## Density of states near the Fermi level and maximum atomic spin moment across point defects in crystals that contain cobalt

The table we put together listed the density of states near the Fermi level and maximum atomic spin moment of 9 point defects in crystals that contain cobalt, all calculated with HSE06 in the unnamed code. All the crystal structures had been relaxed beforehand with r2SCAN, and those were the structures the calculations used.

```
crystal      crystal structure                                             defect  DOS within 0.4 eV of the Fermi level (states/eV per atom)  max. spin moment of an atom (μB)
MnCo2Si                Heusler                         As-doped, cell of 32 atoms                                                       0.25                               3.5
FeCo2Si                Heusler                         Sb-doped, cell of 32 atoms                                                       0.11                               3.3
NbCo4Pt                  F-43m                Pt-on-Co antisite, cell of 24 atoms                                                       0.36                               2.1
Co                         fcc                         Cd-doped, cell of 27 atoms                                                       0.30                               2.1
Co2B                    I4/mcm                                              25% P                                                       0.25                               1.7
TaAlCo2                Heusler        middle pair of Ir dopants, cell of 32 atoms                                                       0.16                               1.5
Co9Ge4B2                 I-42m                   O interstitial, cell of 31 atoms                                                       0.17                               1.5
Al6Co3NiRu2               Pmmm  Al-on-Co antisite (site 1 of 2), cell of 24 atoms                                                       0.19                               1.5
NbAlCo2                Heusler                       Al vacancy, cell of 31 atoms                                                       0.41                               1.4
```

The highest density of states near the Fermi level in the table belonged to the Al vacancy in NbAlCo2 (0.41 states/eV per atom), and the lowest density of states near the Fermi level belonged to Sb-doped FeCo2Si (0.11 states/eV per atom). We looked for a link between density of states near the Fermi level and maximum atomic spin moment and, for these crystals, did not find a clear one.